### Effective electron mass, band gap and effective hole mass of sheets that contain selenium

This page collects calculated effective electron mass, band gap and effective hole mass for 7 sheets that contain selenium. The calculations were carried out in CP2K at the rev-vdW-DF2 level. The crystal structures had been relaxed with PBE+D3(BJ) before these calculations.

```
crystal            form  electron mass (mₑ)  band gap (eV)  hole mass (mₑ)
WMoTeSe3   single layer                 0.5           1.35            0.59
W2MoSe3S3      2 layers                 0.8           1.16            1.12
MoSe2          3 layers                 0.7           0.92            0.89
HfSe2          2 layers                 0.3           0.52            0.18
ZnSnSe2        2 layers                 0.4           0.57            0.98
ZrSeS          5 layers                 0.4           0.37            0.21
WSeS           3 layers                 0.6           0.34            1.02
```

Crystals with a larger effective hole mass tend to have a larger effective electron mass as well. This does not hold for every pair. ZnSnSe2 has a larger effective hole mass than WMoTeSe3 (0.98 mₑ against 0.59 mₑ), but a smaller effective electron mass (0.4 mₑ against 0.5 mₑ).

For W2MoSe3S3, an effective electron mass of 0.8 mₑ is calculated, which is the largest in the table. The smallest effective electron mass is that of HfSe2, 0.3 mₑ. A mean effective electron mass of 0.7 mₑ is found for the 3 crystals that contain molybdenum, compared with 0.4 mₑ for the rest.